**Comparison of crystals of space group C2/m by band gaps**

Runs with PBE in FLEUR MaX-R8.1 give the band gaps of 10 crystals of space group C2/m shown below. These calculations use structures relaxed earlier with PBE+D3(BJ). The mean atomic mass is not a calculated result. It follows from the formula.

| crystal | band gap (eV) | mean atomic mass (u) |
|---|---|---|
| PtSeS | 0.000 | 102.0 |
| LiBiCl4 | 2.842 | 59.6 |
| HfSeS | 0.393 | 96.5 |
| WTeS | 0.709 | 114.5 |
| LiBiI4 | 1.966 | 120.6 |
| ZrHfS4 | 0.713 | 66.3 |
| Se | 0.000 | 79.0 |
| VSnSe2S2 | 0.000 | 65.3 |
| NbSn2Se6 | 0.000 | 89.4 |
| LiBiBr4 | 2.421 | 89.3 |

Going down the group, each step reduces the band gap: LiBiCl4 2.842 eV, LiBiBr4 2.421 eV, LiBiI4 1.966 eV. No clear trend links mean atomic mass to band gap in this table. The crystals NbSn2Se6 and LiBiBr4 have nearly the same mean atomic mass, 89.4 u and 89.3 u, but clearly different band gaps, 0.000 eV and 2.421 eV.